Calculated maximum atomic spin moment and density of states near the Fermi level for point defects in crystals that contain manganese

Here you will find calculated values of the maximum atomic spin moment and density of states near the Fermi level for 10 point defects in crystals that contain manganese. The calculations were done with PBE in CP2K. The geometries were not relaxed with the method used for the values here, but with PBEsol.

| crystal | crystal structure | defect | max. spin moment of an atom (μB) | DOS within 0.4 eV of the Fermi level (states/eV per atom) |
|---|---|---|---|---|
| Na2Mn2CS | P4mm | C-on-S antisite, cell of 24 atoms | 1.8 | 0.53 |
| MnAlIn | Fmmm | 25% Ge | 2.3 | 0.58 |
| LiMnAs | P4/nmm | 25% Sn | 2.5 | 0.50 |
| ScMnSi | P-62m | 16.7% As | 2.5 | 0.55 |
| MnB2 | P6/mmm | Mn vacancy, cell of 23 atoms | 2.6 | 0.27 |
| BaMn2As2 | I4/mmm | Ba vacancy, cell of 24 atoms | 3.6 | 0.38 |
| LiMg6MnO8 | P4/mmm | O vacancy (next to 4 Mg and 2 Mn), cell of 31 atoms | 4.0 | 0.03 |
| Na2Mn2SbAs | P4mm | 25% Cu | 4.2 | 0.50 |
| MnCu2SnS4 | I-42m | 25% Pd | 4.3 | 0.31 |
| CaMn2Te3 | P-3m1 | Te vacancy (next to 3 Ca and 3 Mn), cell of 23 atoms | 4.7 | 0.30 |

Crystals with a higher density of states near the Fermi level mostly have a smaller maximum atomic spin moment, though not in every case. Compare Na2Mn2SbAs with 25% Cu with the Mn vacancy in MnB2. Although Na2Mn2SbAs with 25% Cu has the higher density of states near the Fermi level (0.50 states/eV per atom, against 0.27 states/eV per atom for the Mn vacancy in MnB2), its maximum atomic spin moment of 4.2 μB is larger than the 2.6 μB of the Mn vacancy in MnB2. Another case is MnCu2SnS4 with 25% Pd, whose density of states near the Fermi level of 0.31 states/eV per atom is higher than the 0.03 states/eV per atom of the O vacancy in LiMg6MnO8, while its maximum atomic spin moment, 4.3 μB, is larger than the 4.0 μB of the O vacancy in LiMg6MnO8. Of all crystals in the table, MnAlIn with 25% Ge has the highest density of states near the Fermi level (0.58 states/eV per atom) and the O vacancy in LiMg6MnO8 the lowest (0.03 states/eV per atom).